With PBEsol in GPAW 26.7.0, the mean nearest-neighbour distance and density were calculated for 9 crystals of two elements. The table collects the results. No calculation is needed for the mean atomic mass, which follows from the formula alone.

```
crystal            mean nearest-neighbour distance (Å)  density (g/cm³)  mean atomic mass (u)
Ag2Te (I4/mmm)                                  2.8494              8.1                   114
As4Te3 (C2/m)                                   2.7697              6.5                    97
VTe (Cmcm)                                      2.7552              7.2                    89
SnS (zinc blende)                               2.7746              3.8                    75
CdB (P6_3/mmc)                                  2.1281              7.0                    62
CaGa2 (I4_1/amd)                                2.7213              4.4                    60
SiGe2 (I4_1/amd)                                2.4103              4.4                    58
MoP4 (C2/c)                                     2.2418              4.6                    44
Al3S4 (Fd-3m)                                   2.3324              2.8                    30
```

On the whole, mean atomic mass follows mean nearest-neighbour distance: where the mean nearest-neighbour distance is larger, the mean atomic mass tends to be higher. Not every pair follows this. SiGe2 has a larger mean nearest-neighbour distance than CdB, 2.4103 Å against 2.1281 Å, yet its mean atomic mass is lower: 58 u against 62 u. At the top end of the mean nearest-neighbour distance range stands Ag2Te with 2.8494 Å. The bottom end is CdB with 2.1281 Å.